## On the density of states near the Fermi level and substitution energy of point defects in crystals that contain palladium

For 11 point defects in crystals that contain palladium, the density of states near the Fermi level and substitution energy were calculated with PBE in VASP, and the results are collected in the following table.

```
crystal     crystal structure                                                               defect  DOS within 0.4 eV of the Fermi level (states/eV per atom)  substitution energy (eV)
Cu5Au2Pd               P4/mmm                                           Li-doped, cell of 32 atoms                                                      0.297                    -0.312
Pd2SiGe                Pmc2_1                                           Zn-doped, cell of 32 atoms                                                      0.274                    -0.220
NiPd5                   P-3m1                                           Au-doped, cell of 24 atoms                                                      1.448                    -0.138
Pd3Ru3Re2                C2/m                                           Fe-doped, cell of 32 atoms                                                      1.089                     0.015
PdRuSi4                  R-3m                                           As-doped, cell of 24 atoms                                                      0.343                     0.405
Ti3Pd5                 P4/mmm                                           In-doped, cell of 32 atoms                                                      0.797                     0.413
PdPb2                  I4/mcm                                           Zn-doped, cell of 24 atoms                                                      0.464                     0.523
ZnAl4Pd                  I222  Mg-doped, −1.2% biaxial strain in the (100) plane, cell of 24 atoms                                                      0.352                     0.767
LiGa2Pd               Heusler                                           Pb-doped, cell of 32 atoms                                                      0.275                     1.076
Pd6Si2Ge                   P3                                           Bi-doped, cell of 27 atoms                                                      0.218                     1.724
Ni2PdPtSi4                 Pm                                           Au-doped, cell of 32 atoms                                                      0.313                     1.900
```

The values of the density of states near the Fermi level are scattered without apparent order when they are set against the substitution energy. A mean density of states near the Fermi level of 0.287 states/eV per atom is obtained for the 4 crystals that contain silicon, as compared with 0.675 states/eV per atom for the others. In each case the defect is neutral, and the energy is calculated for atoms exchanged with the pure elements.